**Calculated lattice parameter a and basal-plane phonon-limited electron mobility at 300 K for crystals of space group R-3m**

Calculations with PBEsol, performed in Quantum ESPRESSO, provide the lattice parameter a and basal-plane phonon-limited electron mobility at 300 K of the 11 crystals of space group R-3m tabulated below. For the mobility, the bands were fitted to HSE06 in VASP, and the electron–phonon couplings come from a GGA in Quantum ESPRESSO. Mean atomic masses are also listed. They follow from the formula of each crystal rather than from the calculations.

| crystal | a (Å) | mean atomic mass (u) | basal-plane phonon-limited electron mobility at 300 K (cm²/(V s)) |
|---|---|---|---|
| Al4C3 | 3.3374 | 21 | 310 |
| ScAlN2 | 3.0319 | 25 | 504 |
| YScAl2N4 | 3.1033 | 30 | 367 |
| Sc4C3 | 3.7291 | 31 | 66 |
| GaAlN2 | 2.9267 | 31 | 514 |
| NaInO2 | 3.3030 | 42 | 207 |
| Sr2HN | 3.7661 | 48 | 66 |
| KYS2 | 3.9910 | 48 | 39 |
| GaAgO2 | 2.9866 | 52 | 193 |
| KInS2 | 3.8779 | 55 | 163 |
| MgZnSe2 | 3.7933 | 62 | 174 |

The crystals GaAlN2 and KYS2 mark the two ends of the range in basal-plane phonon-limited electron mobility at 300 K, with 514 cm²/(V s) and 39 cm²/(V s), respectively. Crystals with a higher basal-plane phonon-limited electron mobility at 300 K tend to have a smaller lattice parameter a, although the relation is not strict. The trend does not hold for all pairs. The basal-plane phonon-limited electron mobility at 300 K of Al4C3 is higher than that of GaAgO2 (310 cm²/(V s) against 193 cm²/(V s)), but its lattice parameter a is larger (3.3374 Å against 2.9866 Å). The 4 crystals that contain aluminium have a mean basal-plane phonon-limited electron mobility at 300 K of 424 cm²/(V s), compared with 130 cm²/(V s) for the remaining ones.